# Calculated density, volume per atom and Drude plasma energy of crystals that contain rhodium

For 8 crystals that contain rhodium, density, volume per atom and Drude plasma energy were calculated with r2SCAN using the unnamed plane-wave code. The results are given below.

<table>
<tr><th>crystal</th><th>structure</th><th>density (g/cm³)</th><th>volume per atom (Å³)</th><th>Drude plasma energy (eV)</th></tr>
<tr><td>Al3Cu2Rh</td><td>P4/mmm</td><td>6.6</td><td>13.04</td><td>5.88</td></tr>
<tr><td>Al3Ni2Rh</td><td>P4/mmm</td><td>6.8</td><td>12.26</td><td>5.80</td></tr>
<tr><td>Al3RhRu2</td><td>P4/mmm</td><td>8.1</td><td>13.23</td><td>6.48</td></tr>
<tr><td>RhSn2</td><td>fluorite</td><td>8.8</td><td>21.30</td><td>6.18</td></tr>
<tr><td>Al3RhIr2</td><td>P4/mmm</td><td>11.8</td><td>13.33</td><td>4.28</td></tr>
<tr><td>TaRh</td><td>P4/nmm</td><td>14.7</td><td>16.03</td><td>5.53</td></tr>
<tr><td>TaRh</td><td>P4/mmm</td><td>15.1</td><td>15.62</td><td>7.46</td></tr>
<tr><td>AuRh</td><td>P4/nmm</td><td>15.9</td><td>15.67</td><td>4.96</td></tr>
</table>

Sorting the entries by Drude plasma energy does not produce any clear trend in density. TaRh (P4/mmm) has the highest Drude plasma energy, at 7.46 eV. Al3RhIr2 has the lowest, at 4.28 eV.